Crystals that contain bromine: calculated densities

For 10 crystals that contain bromine, we calculated the densities with r2SCAN, using GPAW 26.7.0. The results are collected in the table below. The mean atomic mass needs no calculation, since it follows from the chemical formula alone.

```
crystal       structure  density (g/cm³)  mean atomic mass (u)
Sr2IBr2Cl          P3m1              2.9                    83
CaBr2              Pnnm              3.3                    67
Ca3AsBr3          Pm-3m              3.5                    62
CsLiBr2          P4/nmm              3.7                    75
RbBrO3              R3m              3.9                    43
Cs2SnBr5Cl         I4mm              4.2                    91
Cs2IBr          Heusler              4.3                   118
Cs2SnPbBr6       I4/mmm              4.4                   107
Cs2YAgBr6         Fm-3m              4.4                    94
AgBr        zinc blende              5.1                    94
```

The highest density in the table belongs to AgBr (5.1 g/cm³), and the lowest to Sr2IBr2Cl (2.9 g/cm³). As a rule, though not without exceptions, the crystals with the higher mean atomic masses also show the higher densities.

Sr2IBr2Cl runs against this trend. Its mean atomic mass is higher than that of RbBrO3 (83 u against 43 u), yet its density is lower (2.9 g/cm³ against 3.9 g/cm³). The lower density of Sr2IBr2Cl compared with RbBrO3, despite its heavier atoms, follows from the volume per atom. Each atom in Sr2IBr2Cl occupies 46.790 Å³, while in RbBrO3 it occupies only 18.039 Å³, and since density is mean atomic mass over volume per atom, this outweighs the difference in mass.